# Table of maximum atomic spin moment, work function and surface energy for films that contain gold

This table lists the maximum atomic spin moment, work function and surface energy of 11 films that contain gold, as calculated with PBE in Quantum ESPRESSO.

```
crystal        crystal structure    film  max. spin moment of an atom (μB)  work function (eV)  surface energy (J/m²)
Ni2AuIr(110)                Pmmm   8.7 Å                             0.618               5.218                  1.564
Ni2Au(100)                  C2/m   6.5 Å                             0.768               5.099                  0.927
CoAuSe4(010)              P2_1/c  12.0 Å                             0.911               5.058                  0.299
Fe2CoAu(110)                Pmmm   4.3 Å                             2.847               4.753                  1.474
TiAu3(100)                I4/mmm   8.5 Å                             0.364               4.707                  1.170
MnCo2Au(110)                Pmm2   6.4 Å                             3.744               4.681                  1.473
MnAlAu2(110)             Heusler   6.8 Å                             4.082               4.541                  0.964
Zn2CoAu(110)              P4/mmm   4.4 Å                             1.584               4.521                  0.919
Mn2NiAu(110)              P4/mmm   6.3 Å                             3.793               4.463                  1.334
ScMnAu4(010)                C2/m   3.6 Å                             4.151               4.352                  1.189
ZrMnInAu(110)               P4mm   7.4 Å                             3.698               4.127                  0.974
```

- Maximum atomic spin moment and work function tend to move in opposite directions here: a larger work function mostly comes with a smaller maximum atomic spin moment.
- Against the tendency, MnAlAu2(110) has a larger work function than ZrMnInAu(110) (4.541 eV against 4.127 eV) and still a maximum atomic spin moment that is larger, 4.082 μB against 3.698 μB.
- Maximum atomic spin moment ranges from 0.364 μB for TiAu3(100) to 4.151 μB for ScMnAu4(010).
- TiAu3(100) and MnCo2Au(110) have nearly the same work function (4.707 eV and 4.681 eV) but clearly different maximum atomic spin moment, 0.364 μB against 3.744 μB.